Minimum direct gap, ionisation energy and surface energy of films that contain cadmium

Listed below are 16 films that contain cadmium together with their minimum direct gap, ionisation energy and surface energy. All values were obtained from PBE calculations performed in CP2K.

```
crystal              crystal structure    film  minimum direct gap (eV)  ionisation energy (eV)  surface energy (J/m²)
Zn2CdO3(010)                      Imm2  20.4 Å                      0.5                    6.07                   0.82
CdSiN2(11-20)                      R3m   7.9 Å                      0.5                    5.13                   0.29
HgCdSe2(100)                    Pmn2_1  11.0 Å                      0.9                    5.58                   0.17
MgZn2CdO4(11-20)                  P3m1   8.4 Å                      1.1                    5.68                   0.83
CdPbTe2(11-20)                    R-3m   9.0 Å                      1.2                    4.76                   0.16
ZnCd3HgTe5(11-20)                  R3m   9.2 Å                      1.2                    5.22                   0.17
CdSnP2(11-20)                      R3m   4.2 Å                      1.4                    5.62                   0.37
ZnCdTeSe(11-20)                    R3m   8.6 Å                      1.5                    5.48                   0.24
Zn3Cd2Te3Se2(11-20)                R3m   6.6 Å                      1.7                    5.40                   0.22
Cd3TeSeS(100)                     Imm2   4.4 Å                      1.7                    5.42                   0.21
ZnCdHgTe3(010)                    Imm2   4.6 Å                      1.9                    5.23                   0.13
CdS(11-20)                    wurtzite   8.4 Å                      1.9                    6.07                   0.33
MgCdTe2(11-20)                    P3m1   9.3 Å                      2.0                    5.71                   0.22
CdZnS2(11-20)                      R3m   6.0 Å                      2.0                    5.99                   0.37
Zn2Cd2HgS5(11-20)                  R3m   4.1 Å                      2.1                    5.92                   0.23
ZnCd4Te5(100)                     Imm2   4.6 Å                      2.2                    5.43                   0.16
```

For the 8 crystals that contain tellurium, the ionisation energy averages 5.33 eV. The other crystals average 5.76 eV. In general, a higher surface energy is accompanied by a higher ionisation energy, with some exceptions. One case that departs from this is CdSiN2(11-20), whose surface energy of 0.29 J/m² exceeds the 0.17 J/m² of HgCdSe2(100), while its ionisation energy of 5.13 eV is lower than the 5.58 eV of HgCdSe2(100).